## Band gaps for a set of crystals that contain tungsten

For 13 crystals that contain tungsten I calculated the band gaps with HSE06, running the calculations in VASP 6.6.1. The table lists the results. The geometries were relaxed with PBEsol in a separate step before I ran these calculations. The column with the mean atomic mass comes from the formulas, not from the calculations.

\begin{tabular}{lrrr}
\hline
crystal & structure & mean atomic mass (u) & band gap (eV) \\
\hline
BaCaWMoO8 & I-4 & 48.77 & 5.27 \\
BaSr2TiWO8 & R3m & 51.71 & 4.86 \\
WSnO5 & Pmc2\_1 & 54.65 & 3.71 \\
Li2TiWO6 & P4/m & 34.16 & 2.84 \\
TiWO5 & Pm & 44.53 & 2.36 \\
CrWMo2O12 & P1 & 38.73 & 2.29 \\
ScCuW2O8 & P2 & 50.35 & 1.69 \\
WSe3 & P4/nmm & 105.19 & 0.00 \\
Ba2CoWO6 & Fm-3m & 61.34 & 0.00 \\
W2MoSe9 & Cmmm & 97.86 & 0.00 \\
WP & I4\_1md & 107.41 & 0.00 \\
ZnWSe4 & P2/c & 94.18 & 0.00 \\
Ga12W & Im-3 & 78.50 & 0.00 \\
\hline
\end{tabular}

I split the table into the 8 crystals that contain oxygen and the others. The mean band gap is 2.88 eV for the first group and 0.00 eV for the second. On the whole, a higher mean atomic mass goes with a smaller band gap in this table.

BaSr2TiWO8 has a higher mean atomic mass than CrWMo2O12 (51.71 u against 38.73 u), yet its band gap is larger (4.86 eV against 2.29 eV). BaCaWMoO8 and Li2TiWO6 also go against the tendency. BaCaWMoO8 has the higher mean atomic mass (48.77 u against 34.16 u), yet its band gap of 5.27 eV is larger than that of Li2TiWO6, which is 2.84 eV.